## Calculated ionisation energy, net spin moment per atom and electron affinity of films that contain oxygen

This table holds 15 films that contain oxygen. Its columns give the ionisation energy, net spin moment per atom and electron affinity. All values came from r2SCAN calculations in the unnamed code. A prior relaxation with PBE supplied the crystal structures.

<table>
<tr><th>crystal</th><th>crystal structure</th><th>film</th><th>ionisation energy (eV)</th><th>net moment per atom (μB)</th><th>electron affinity (eV)</th></tr>
<tr><td>HfVO4(110)</td><td>–</td><td>7 Å, O at the surface</td><td>5.203</td><td>0.167</td><td>5.100</td></tr>
<tr><td>Cu2P2O7(110)</td><td>C2/m</td><td>15.6 Å</td><td>6.726</td><td>0.182</td><td>6.214</td></tr>
<tr><td>NaFeO2(11-20)</td><td>R-3m</td><td>7.6 Å</td><td>3.373</td><td>1.050</td><td>3.351</td></tr>
<tr><td>Mg3Zn4Co2O9(010)</td><td>–</td><td>15 Å, Co at the surface</td><td>5.314</td><td>0.333</td><td>4.570</td></tr>
<tr><td>VO2(100)</td><td>C2/m</td><td>5.7 Å</td><td>5.592</td><td>0.333</td><td>5.194</td></tr>
<tr><td>Zn4NiO5(10-10)</td><td>–</td><td>14 Å, Ni at the surface</td><td>5.670</td><td>0.200</td><td>4.567</td></tr>
<tr><td>TiVO4(100)</td><td>Pmn2_1</td><td>5.8 Å</td><td>5.007</td><td>0.167</td><td>4.744</td></tr>
<tr><td>La2AlFeO6(11-20)</td><td>R-3</td><td>11.1 Å</td><td>5.488</td><td>0.500</td><td>4.107</td></tr>
<tr><td>TiTaO4(110)</td><td>I4_1md</td><td>9.5 Å</td><td>4.596</td><td>0.167</td><td>4.310</td></tr>
<tr><td>MgZn3CdCuO6(10-10)</td><td>–</td><td>10 Å, Cu at the surface</td><td>6.185</td><td>0.083</td><td>5.215</td></tr>
<tr><td>Ni2O3(0001)</td><td>R-3c</td><td>4.4 Å</td><td>5.647</td><td>0.400</td><td>4.762</td></tr>
<tr><td>Na5La3Dy2O10(110)</td><td>–</td><td>8 Å, Dy at the surface</td><td>3.105</td><td>0.500</td><td>1.745</td></tr>
<tr><td>Li2VO3(010)</td><td>Cc</td><td>8.5 Å</td><td>4.877</td><td>0.167</td><td>4.429</td></tr>
<tr><td>Na5La3Sm2O10(110)</td><td>–</td><td>8 Å, Sm at the surface</td><td>3.486</td><td>0.500</td><td>2.480</td></tr>
<tr><td>MgCoO2(100)</td><td>Pmn2_1</td><td>9.8 Å</td><td>4.170</td><td>0.750</td><td>3.216</td></tr>
</table>

Electron affinity and net spin moment per atom tended to move in opposite directions. A larger electron affinity usually came with a smaller net spin moment per atom. VO2(100) went against this. Its electron affinity was larger than that of TiTaO4(110) (5.194 eV against 4.310 eV). Yet its net spin moment per atom was larger: 0.333 μB against 0.167 μB. The same happened with Ni2O3(0001) and Li2VO3(010). Ni2O3(0001) had a larger electron affinity (4.762 eV for Ni2O3(0001), 4.429 eV for Li2VO3(010)). But its net spin moment per atom was larger, at 0.400 μB compared with 0.167 μB. The largest net spin moment per atom belonged to NaFeO2(11-20). It came to 1.050 μB. The smallest belonged to MgZn3CdCuO6(10-10), at 0.083 μB. The mean net spin moment per atom was 0.683 μB for the 3 crystals that contain sodium. It was 0.287 μB for all other crystals.